**Computed effective hole mass and minimum direct gap for crystals that contain hafnium**

Each row of the table is one of 12 crystals that contain hafnium. The columns give the effective hole mass and minimum direct gap. These are results of PBE calculations in VASP. Structure relaxation was done separately, with PBEsol.

| crystal | structure | hole mass (mₑ) | minimum direct gap (eV) |
|---|---|---|---|
| HfSiC2 | P3m1 | 0.8 | 0.937 |
| Sr2HfPbO6 | Pmm2 | 1.4 | 1.472 |
| HfSiSn2O8 | Cmm2 | 1.6 | 2.095 |
| HfSnO4 | Cmmm | 1.7 | 2.387 |
| HfGeO4 | P-42_1m | 1.9 | 2.500 |
| ZrHf2Si3N8 | P1 | 1.6 | 2.691 |
| Sr2HfTiO6 | P4/m | 1.3 | 2.700 |
| HfAl2PbO6 | I-42m | 0.8 | 3.328 |
| Hf3N2O3 | Cmcm | 0.9 | 3.470 |
| HfZn2SiO6 | R3 | 1.3 | 3.696 |
| Sr2HfSnO6 | P4/m | 1.1 | 4.093 |
| HfSiO4 | P2 | 2.3 | 4.739 |

Sort the crystals by effective hole mass. The minimum direct gap then follows no clear trend.